For 10 crystals of space group P3m1, the table shows the band gap and minimum optical phonon frequency. These were obtained from r2SCAN calculations in the unnamed code.

\begin{tabular}{lrr}
\hline
crystal & band gap (eV) & min. optical phonon at Γ (cm⁻¹) \\
\hline
Al5GaAs6 & 1.730 & 45 \\
LiCuBrCl & 1.698 & 38 \\
SiC2 & 1.632 & 238 \\
Si5SnC6 & 1.081 & 95 \\
Ga3InAs2P2 & 0.562 & 43 \\
Al6SbP5 & 0.455 & 47 \\
GaIn2As2N & 0.000 & 28 \\
Ga3P2N & 0.000 & 76 \\
CdSnTeSe & 0.000 & 45 \\
Al3AsPN & 0.000 & 80 \\
\hline
\end{tabular}

At the top of the range in minimum optical phonon frequency stands SiC2, with 238 cm⁻¹. At the bottom stands GaIn2As2N, with 28 cm⁻¹. For these crystals, the minimum optical phonon frequency and the band gap appear unrelated. Some of these crystals exist only on paper. Calculations like these do not show whether they can be made.